We take 6 crystals of space group Pnma and compare their minimum direct gaps, calculated with GLLB-SC using GPAW 26.7.0. Structure relaxation was done first, with PBE, and the values here build on those structures. The formula alone gives the mean atomic mass. It does not depend on the calculations.

| crystal | mean atomic mass (u) | minimum direct gap (eV) |
|---|---|---|
| BaZrS3 | 64.95 | 2.342 |
| HfPbS3 | 96.37 | 2.607 |
| GeO2 | 34.88 | 5.202 |
| PbF2 | 81.73 | 7.362 |
| HfO2 | 70.16 | 8.290 |
| BaCl2 | 69.41 | 8.988 |

The largest minimum direct gap belongs to BaCl2, at 8.988 eV, and the smallest minimum direct gap to BaZrS3, at 2.342 eV. Knowing the minimum direct gap here tells you little about the mean atomic mass.